# Computed distance to the site's neighbours and change in volume per atom for a set of point defects in crystals that contain tin

Calculated values of distance to the site's neighbours and change in volume per atom are reported here for 8 point defects in crystals that contain tin. They were obtained with VASP 6.6.1 at the PBE+D3(BJ) level.

| crystal | crystal structure | defect | mean distance to neighbours (Å) | change in volume (%) |
|---|---|---|---|---|
| Sn2SeS3 | P3m1 | 8.33% I | 3.0242 | 4.62 |
| Sn3SeS5 | P3m1 | 20% Cl | 2.8312 | 3.59 |
| MoSnSe4 | P-6m2 | I-doped, cell of 24 atoms | 2.7772 | 2.20 |
| Ge4Sn | Imm2 | 6.25% As | 2.5381 | 1.31 |
| ZrSnSe2S2 | P3m1 | Bi-doped, cell of 24 atoms | 2.7355 | 1.25 |
| SnSe2 | P6_3mc | Nb-doped, −3% biaxial strain in the (0001) plane, cell of 24 atoms | 2.6107 | -0.84 |
| ZrSnSe4 | P2/m | P-doped, cell of 24 atoms | 2.6065 | -1.03 |
| ZrSnS4 | P2/m | 12.5% P | 2.6218 | -2.22 |

There is a broad tendency for the distance to the site's neighbours to increase with the change in volume per atom: entries with a larger change in volume per atom mostly show a larger distance to the site's neighbours. A comparison of Ge4Sn with 6.25% As and ZrSnS4 with 12.5% P runs against this tendency. Ge4Sn with 6.25% As has the larger change in volume per atom of the two (1.31 % against -2.22 %), while its distance to the site's neighbours (2.5381 Å) is smaller than that of ZrSnS4 with 12.5% P (2.6218 Å). The values of distance to the site's neighbours span the interval between 2.5381 Å, for Ge4Sn with 6.25% As, and 3.0242 Å, for Sn2SeS3 with 8.33% I.